The following table reports calculated product of resistivity and mean free path and elastic constant C44 for 15 crystals that contain aluminium. The calculations were made with PBEsol, and the unnamed code was used throughout.

\begin{tabular}{lrr}
\hline
crystal & resistivity × mean free path (×10⁻¹⁶ Ω m²) & C44 (GPa) \\
\hline
Al2PtW (P4/mmm) & 8.787 & 125.4 \\
AlNiRh (P3m1) & 9.120 & 73.1 \\
AlCu2Pt (I-4m2) & 9.181 & 79.2 \\
TiAlCuRh (P4mm) & 10.606 & 102.1 \\
AlMoN2 (P3m1) & 10.638 & 60.0 \\
TiAl2W (P4/mmm) & 10.652 & 112.0 \\
Al2CuAg (P3m1) & 11.135 & 32.9 \\
TiAlAgRu (I-4m2) & 11.503 & 68.8 \\
TiAlCu (I4mm) & 12.443 & 111.8 \\
Hf2Al3Rh (R-3m) & 13.408 & 92.8 \\
LuAl2 (cubic Laves) & 13.940 & 63.8 \\
Al3CoNiRu (P4mm) & 15.470 & 126.4 \\
Y3Mg2Al (P-3m1) & 16.748 & 27.1 \\
AlRh (CsCl type) & 17.009 & 119.9 \\
TiAlPt2 (P4mm) & 17.204 & 71.0 \\
\hline
\end{tabular}

The product of resistivity and mean free path and the elastic constant C44 do not appear to be related in any systematic way here. A similar product of resistivity and mean free path, 17.009 ×10⁻¹⁶ Ω m² for AlRh and 17.204 ×10⁻¹⁶ Ω m² for TiAlPt2, is accompanied here by a distinct difference in elastic constant C44, 119.9 GPa as compared with 71.0 GPa. The values of product of resistivity and mean free path lie between 8.787 ×10⁻¹⁶ Ω m², found for Al2PtW, and 17.204 ×10⁻¹⁶ Ω m², found for TiAlPt2.